Crystals of three elements: volume per atom and formation energy

For 9 crystals of three elements I computed the volume per atom and formation energy with r2SCAN+rVV10 in the unnamed code, and the results are collected in the table below.

| crystal | structure | volume per atom (Å³) | formation energy (eV/atom) |
|---|---|---|---|
| GeSnSe2 | P4mm | 26.01 | -0.136 |
| ScBN2 | P-3m1 | 9.89 | -0.222 |
| B3P2N | Cmcm | 13.59 | -0.351 |
| TiNiSi4 | R-3m | 14.53 | -0.359 |
| HfTiSi | P-62m | 16.99 | -0.820 |
| K5AgSe3 | P-62m | 35.28 | -0.992 |
| ZrPdSi | P-62m | 16.34 | -1.013 |
| CdPbO2 | P4mm | 17.53 | -1.055 |
| Sc6BN7 | C2/m | 10.66 | -1.643 |

In this table the formation energy and the volume per atom show no clear relation to each other. Looking at the formation energy, the extremes are GeSnSe2 at -0.136 eV/atom and Sc6BN7 at -1.643 eV/atom.